Crystals that contain indium: minimum direct gaps

We calculated the minimum direct gaps of 7 crystals that contain indium with PBE0 in VASP, and the table summarizes the results. Before these calculations, the structures were relaxed with a different method, r2SCAN. Unlike the other columns, the mean atomic mass follows from the chemical formula and needs no calculation.

```
crystal	structure	minimum direct gap (eV)	mean atomic mass (u)
In2H2C	I-4m2	2.491	49
AlGaIn3N5	R3m	1.909	51
GaInP2	R3m	2.205	62
Al2In3As3P2	R3m	1.986	69
AlGaIn3As5	R3m	1.220	82
GaInAs2	R3m	1.094	84
GaInSb2	R3m	0.744	107
```

The minimum direct gap and the mean atomic mass tend to move in opposite directions here: a larger minimum direct gap usually comes with a lower mean atomic mass. GaInP2 and AlGaIn3N5 go against this trend. GaInP2 has the larger minimum direct gap of the two (2.205 eV against 1.909 eV), yet its mean atomic mass (62 u) is higher than that of AlGaIn3N5 (51 u). Down the group, the minimum direct gap falls steadily: GaInP2 2.205 eV, GaInAs2 1.094 eV, GaInSb2 0.744 eV. The minimum direct gap ranges from 0.744 eV for GaInSb2 to 2.491 eV for In2H2C.